### Crystals of space group P1: density and volume per atom

The values in the following table are the density and volume per atom of 11 crystals of space group P1. I obtained them from PBE calculations carried out in VASP. Unlike the other columns, the mean atomic mass comes from the formula and not from any calculation.

```json
[
  {"crystal": "Mg8O7", "density (g/cm³)": 3.278, "volume per atom (Å³)": 10.35, "mean atomic mass (u)": 20},
  {"crystal": "PrBe3Si", "density (g/cm³)": 4.414, "volume per atom (Å³)": 14.75, "mean atomic mass (u)": 39},
  {"crystal": "CuI", "density (g/cm³)": 4.444, "volume per atom (Å³)": 35.58, "mean atomic mass (u)": 95},
  {"crystal": "ZrHf3S8", "density (g/cm³)": 4.584, "volume per atom (Å³)": 26.66, "mean atomic mass (u)": 74},
  {"crystal": "Zn2Be3Cd2Hg3S10", "density (g/cm³)": 5.120, "volume per atom (Å³)": 21.16, "mean atomic mass (u)": 65},
  {"crystal": "GeSb2Te4", "density (g/cm³)": 5.350, "volume per atom (Å³)": 36.65, "mean atomic mass (u)": 118},
  {"crystal": "Sn4Se3S", "density (g/cm³)": 5.588, "volume per atom (Å³)": 27.63, "mean atomic mass (u)": 93},
  {"crystal": "SnPb2S3", "density (g/cm³)": 6.491, "volume per atom (Å³)": 26.83, "mean atomic mass (u)": 105},
  {"crystal": "In", "density (g/cm³)": 7.020, "volume per atom (Å³)": 27.16, "mean atomic mass (u)": 115},
  {"crystal": "GaCu6Si", "density (g/cm³)": 7.899, "volume per atom (Å³)": 12.59, "mean atomic mass (u)": 60},
  {"crystal": "TaPbO4", "density (g/cm³)": 8.906, "volume per atom (Å³)": 14.05, "mean atomic mass (u)": 75}
]
```

The volume per atom ranges from 10.35 Å³ for Mg8O7 to 36.65 Å³ for GeSb2Te4. On the whole, the volume per atom is larger where the mean atomic mass is higher. The tendency does not hold for SnPb2S3 and Sn4Se3S: with 105 u the mean atomic mass of SnPb2S3 is higher than the 93 u of Sn4Se3S, while the volume per atom of SnPb2S3, 26.83 Å³, is smaller than that of Sn4Se3S, 27.63 Å³. I also find the tendency broken by In and CuI. The mean atomic mass of In is higher, 115 u compared with 95 u for CuI, but its volume per atom is smaller, at 27.16 Å³ against 35.58 Å³.